Calculated values (PBE+D3(BJ), CP2K 2026.2) of the density of states near the Fermi level and volume per atom are listed for 18 crystals that contain gallium. Unlike the other columns, the mean atomic mass is not a result of the calculations but of the formula.

```
crystal             mean atomic mass (u)  DOS within 0.2 eV of the Fermi level (states/eV per atom)  volume per atom (Å³)
GaB3P2N2 (Cm)                       24.0                                                       0.15                 12.01
AlGa2AsN2 (I-4m2)                   44.9                                                       0.06                 14.32
Al3GaCu2 (Pmmm)                     46.3                                                       0.30                 15.83
GaBSbN (P-6m2)                      54.1                                                       0.09                 18.29
CaGa (Cmcm)                         54.9                                                       0.45                 24.74
Ga3SbP4 (R3m)                       56.9                                                       0.33                 22.54
Ga2AsN (R3m)                        57.1                                                       0.13                 17.03
GaAlAs2 (R-3m)                      61.6                                                       0.49                 18.58
GaSbP2 (P3m1)                       63.4                                                       0.36                 24.23
GaInAsN (Pmm2)                      68.4                                                       0.23                 19.07
Al3Ga2BiAs4 (R3m)                   72.9                                                       0.05                 24.67
Ga2SbP (R3m)                        73.0                                                       0.05                 24.56
BaAlGa (P-6m2)                      78.0                                                       0.69                 29.54
Ga2BSb3 (P3m1)                      85.9                                                       0.04                 25.36
GaSb (P4/mmm)                       95.7                                                       0.47                 23.75
GaTe (rock salt)                    98.7                                                       0.39                 24.99
AlGaIn2Sb4 (P3m1)                  101.7                                                       0.02                 32.19
GaBi (zinc blende)                 139.4                                                       0.10                 32.61
```

Mean atomic mass and volume per atom mostly rise together: a higher mean atomic mass usually means a larger volume per atom. Counterexample: GaInAsN and CaGa. Mean atomic mass: 68.4 u and 54.9 u. Volume per atom: 19.07 Å³ and 24.74 Å³. So GaInAsN has the higher mean atomic mass and yet the smaller volume per atom.

Of all entries, GaBi has the largest volume per atom and GaB3P2N2 the smallest: 32.61 Å³ and 12.01 Å³. Average volume per atom of the 5 crystals that contain nitrogen: 16.14 Å³. Of the others: 24.89 Å³.